Poisson's ratio, Grüneisen parameter and longitudinal speed of sound calculated for crystals that contain antimony

Here we turn to 7 crystals that contain antimony, whose Poisson's ratio, Grüneisen parameter and longitudinal speed of sound were calculated with PBEsol. All calculations were made in VASP, and the table below sets out the results.

| crystal | Poisson's ratio | Grüneisen parameter at 300 K | longitudinal speed of sound (km/s) |
|---|---|---|---|
| Ga2SbAs (P3m1) | 0.258 | 0.7 | 4.343 |
| GaSb (wurtzite) | 0.252 | 0.7 | 4.048 |
| Nb2FeRuSb2 (P-4m2) | 0.316 | 1.6 | 5.663 |
| Sc2NiPdSb2 (P-4m2) | 0.275 | 1.7 | 5.230 |
| ZnSnSb2 (I-42d) | 0.285 | 0.6 | 3.714 |
| La4SbP3 (Pm-3m) | 0.257 | 1.6 | 4.730 |
| In3SbAs2 (I-4m2) | 0.301 | 0.6 | 3.818 |

The highest longitudinal speed of sound in the table belongs to Nb2FeRuSb2 (5.663 km/s), the lowest to ZnSnSb2 (3.714 km/s). The Grüneisen parameter tends to follow the longitudinal speed of sound. Crystals whose longitudinal speed of sound is higher mostly show a larger Grüneisen parameter, though not in every case. Compare Nb2FeRuSb2 with Sc2NiPdSb2. The longitudinal speed of sound is 5.663 km/s for Nb2FeRuSb2 and 5.230 km/s for Sc2NiPdSb2, so that of Nb2FeRuSb2 is higher. Even so, the Grüneisen parameter of Nb2FeRuSb2, 1.6, is smaller than that of Sc2NiPdSb2, 1.7.